The table lists the Fermi velocity and density of states near the Fermi level of 7 crystals that contain aluminium, calculated with WC in ABINIT. All structures used here had previously been relaxed with PBEsol. The mean atomic mass comes from the formula, not from the calculations.

```
crystal     structure  mean Fermi velocity (×10⁵ m/s)  DOS within 0.2 eV of the Fermi level (states/eV per atom)  mean atomic mass (u)
NbAlCo2        P4/mmm                           3.840                                                        0.7                 59.44
TaAlCo2        P4/mmm                           3.738                                                        0.7                 81.45
Al2Pt    antifluorite                           9.975                                                        0.4                 83.01
AlAg          WC type                           9.995                                                        0.2                 67.43
TiAl2Ag         P-6m2                           3.938                                                        0.5                 52.43
TiAl2Cu         P-6m2                           3.962                                                        0.4                 41.34
TiAl2Rh         P-6m2                           3.347                                                        0.8                 51.19
```

Where the density of states near the Fermi level is higher, the Fermi velocity is mostly lower.